The table lists the bulk modulus, minimum optical phonon frequency, transverse speed of sound and estimated Vickers hardness of 14 crystals that contain germanium, which we calculate with PET-MAD-S 1.6 in UPET 0.3.1.

```
crystal           bulk modulus (GPa)  min. optical phonon at Γ (cm⁻¹)  transverse speed of sound (km/s)  estimated Vickers hardness (GPa)
Ge3C (P-4m2)                  103.28                            123.6                              3.29                               9.2
Ge3Sn3N8 (Imm2)               201.38                            113.3                              4.14                              18.2
Si9Ge (Cm)                     85.62                            110.1                              4.53                               8.2
Si5GeSnC5 (Cm)                172.14                             98.2                              5.31                              18.3
GeSn6C5 (R3)                  109.24                             82.1                              3.15                               9.9
Ge9C (Cm)                      75.33                             74.5                              3.01                               7.5
Ge3C (Cm)                     102.43                             71.2                              3.39                               9.8
Si3GeSn2 (Imm2)                64.24                             65.0                              2.89                               5.5
Ge3Sn2 (Cm)                    50.79                             52.1                              2.27                               4.2
Ge4Sn (I-4m2)                  55.02                             46.9                              2.42                               4.7
SiGe4Sn (P3m1)                 61.02                             46.7                              2.61                               5.1
GeSn (wurtzite)                50.86                             46.1                              2.24                               4.1
Si9Ge5 (R3m)                   80.99                             45.6                              3.80                               7.6
Si5Ge2Sn5 (Pmm2)               59.71                             40.9                              2.64                               4.9
```

The table places Ge3C (P-4m2) at the top in minimum optical phonon frequency, with 123.6 cm⁻¹, and Si5Ge2Sn5 at the bottom, with 40.9 cm⁻¹. A higher minimum optical phonon frequency tends to go with a higher bulk modulus in this set. One exception involves Ge3Sn2 and Si9Ge5. The minimum optical phonon frequency of Ge3Sn2 is higher (52.1 cm⁻¹ against 45.6 cm⁻¹), but its bulk modulus is lower (50.79 GPa against 80.99 GPa). The mean minimum optical phonon frequency reaches 89.9 cm⁻¹ among the 5 crystals that contain carbon and 63.0 cm⁻¹ among the rest.